For 7 crystals that contain aluminium, the densities of states near the Fermi level were calculated with RPBE using SIESTA 5.4.2. The values are given below. Geometries were taken from a previous relaxation with PBEsol. No calculation is needed for the mean atomic mass, which is fixed by the formula of each crystal.

```
crystal            mean atomic mass (u)  DOS within 0.2 eV of the Fermi level (states/eV per atom)
TaAl2 (P6_222)                    78.30                                                       0.67
AlIn (R-3m)                       70.90                                                       0.44
AlNi (CsCl type)                  42.84                                                       0.42
Al2Ni (P-3m1)                     37.55                                                       0.39
BaAl2RuO6 (R32)                   38.84                                                       0.32
Al2B2SbN3 (P3m1)                  29.92                                                       0.20
Al2CdSiO6 (P-6m2)                 29.05                                                       0.06
```

Where a crystal has a higher mean atomic mass than another, its density of states near the Fermi level is in most cases higher as well. A counterexample is given by BaAl2RuO6 and Al2Ni. Although BaAl2RuO6 has the higher mean atomic mass (38.84 u against 37.55 u), a lower density of states near the Fermi level is obtained for it (0.32 states/eV per atom against 0.39 states/eV per atom). The lowest density of states near the Fermi level is obtained for Al2CdSiO6 (0.06 states/eV per atom) and the highest density of states near the Fermi level for TaAl2 (0.67 states/eV per atom).